Calculated degree of spin polarisation near the Fermi level and lattice parameter a of crystals of the NiAs type

For 8 crystals of the NiAs type, the degree of spin polarisation near the Fermi level and lattice parameter a were calculated with Quantum ESPRESSO at the PBE level and are given in the table.

```
crystal  degree of spin polarisation (%)  a (Å)
CoCu                               66.09  2.495
NiPd                               80.16  2.699
FePd                               66.12  2.726
MnPd                               46.83  2.879
VSe                                51.76  3.758
FeSe                               49.33  3.855
CrSb                               33.98  4.022
MnTe                                5.08  4.108
```

A larger lattice parameter a usually goes together with a lower degree of spin polarisation near the Fermi level in this table. The trend is broken by NiPd and CoCu. With 2.699 Å, NiPd has a larger lattice parameter a than CoCu with 2.495 Å, but the degree of spin polarisation near the Fermi level of NiPd (80.16 %) is higher than that of CoCu (66.09 %). Of the crystals in the table, 3 contain palladium. Their mean lattice parameter a is 2.768 Å, while that of the others is 3.648 Å. With 4.108 Å, MnTe has the largest lattice parameter a in the table, while CoCu has the smallest, 2.495 Å.